We consider 6 crystals of space group Fm-3m. Their Fermi velocity and net spin moment per atom were calculated at the PBE level with CP2K and are listed in the table. Relaxation of the crystal structures had been carried out earlier, with PBEsol. Only the mean atomic mass is not a computed quantity here, as it is determined by the formula.

\begin{tabular}{lrrr}
\hline
crystal & mean Fermi velocity (×10⁵ m/s) & mean atomic mass (u) & net moment per atom (μB) \\
\hline
FeW3 & 3.130 & 151.84 & 0.47 \\
Cr3Si & 2.893 & 46.02 & 0.00 \\
GaFe3 & 2.712 & 59.31 & 1.61 \\
Ti3Sn & 2.217 & 65.58 & 0.40 \\
Mn3Ga & 1.861 & 58.63 & 0.01 \\
CrNi3 & 1.522 & 57.02 & 0.00 \\
\hline
\end{tabular}

As a rule, though not without exceptions, the crystals with the larger net spin moments per atom also show the higher mean atomic masses. Compared with FeW3, GaFe3 has a larger net spin moment per atom (1.61 μB versus 0.47 μB) but a mean atomic mass that is lower (59.31 u versus 151.84 u), contrary to the general tendency.